Listed are 10 crystals of space group Pbam. For each, lattice parameter c, lattice parameter b and volume per atom were calculated with SevenNet-l3i5, using SevenNet 0.13.0.

```
crystal,c (Å),b (Å),volume per atom (Å³)
TiCd2O4,3.0939,10.15,12.4
Sr2ZrO4,3.4207,10.33,15.4
Pb3O4,3.4985,10.14,17.8
Na2MgCl4,3.8426,11.98,23.0
Mg2SnO4,3.1118,9.96,11.5
Mg2SiO4,2.8404,8.86,9.1
Cd2SnO4,3.2481,10.12,13.3
Sr2HfO4,3.3745,10.31,15.1
Zn2SnO4,3.3062,9.75,12.1
BaTa2O6,3.9506,10.63,14.3
```

Crystals with a larger volume per atom tend to have a larger lattice parameter c. One exception: volume per atom is 15.4 Å³ for Sr2ZrO4 and 14.3 Å³ for BaTa2O6, while lattice parameter c is 3.4207 Å for Sr2ZrO4 and 3.9506 Å for BaTa2O6, so the lattice parameter c of Sr2ZrO4 is smaller despite its larger volume per atom. Volume per atom ranges from 9.1 Å³ for Mg2SiO4 to 23.0 Å³ for Na2MgCl4.